The table below lists the mean nearest-neighbour distance, maximum zone-centre phonon frequency without LO shift, minimum optical phonon frequency and density of 14 crystals of three elements, which I calculated with MACE-MPA-0+D3(BJ) in MACE.

```
crystal           mean nearest-neighbour distance (Å)  max. phonon at Γ, no LO shift (cm⁻¹)  min. optical phonon at Γ (cm⁻¹)  density (g/cm³)
Li2NiH4 (I4/mmm)                                1.683                                  1908                            295.5             2.33
SnSiO4 (C2/c)                                   1.723                                  1129                           -141.1             3.24
Zr3GeO8 (Cmmm)                                  2.002                                   756                             63.6             5.38
YGa2N3 (P3m1)                                   2.005                                   697                            -34.5             5.51
ScTaO4 (Cmmm)                                   2.006                                   793                             46.5             6.70
NaCoO2 (R-3m)                                   2.053                                   459                            175.3             4.92
SrTiO3 (I4/mcm)                                 2.100                                   825                            -70.5             5.08
Y3NbO7 (Cmcm)                                   2.103                                   872                            -92.6             5.37
CaZrO3 (I4/mcm)                                 2.171                                   810                           -175.3             4.43
CoSbS (P2_13)                                   2.369                                   329                            118.0             7.31
ZrHfCl8 (P2)                                    2.389                                   388                             39.4             3.27
Hg3SeS2 (C2)                                    2.446                                   319                             30.6             8.30
SiPbAs2 (R3m)                                   2.476                                   374                            -28.0             5.87
Cs2RbI3 (I4/mmm)                                3.714                                    78                             13.7             3.80
```

Of all entries, Cs2RbI3 comes out with the largest mean nearest-neighbour distance (3.714 Å). The smallest mean nearest-neighbour distance is that of Li2NiH4, at 1.683 Å. On the whole, the maximum zone-centre phonon frequency without LO shift is lower where the mean nearest-neighbour distance is larger. An exception is Y3NbO7: its mean nearest-neighbour distance is larger than that of Zr3GeO8 (2.103 Å against 2.002 Å), yet its maximum zone-centre phonon frequency without LO shift is higher (872 cm⁻¹ against 756 cm⁻¹).

Reading the phonon table: any frequency given with a minus sign is really an imaginary one. A structure with such a mode is not stable in this form.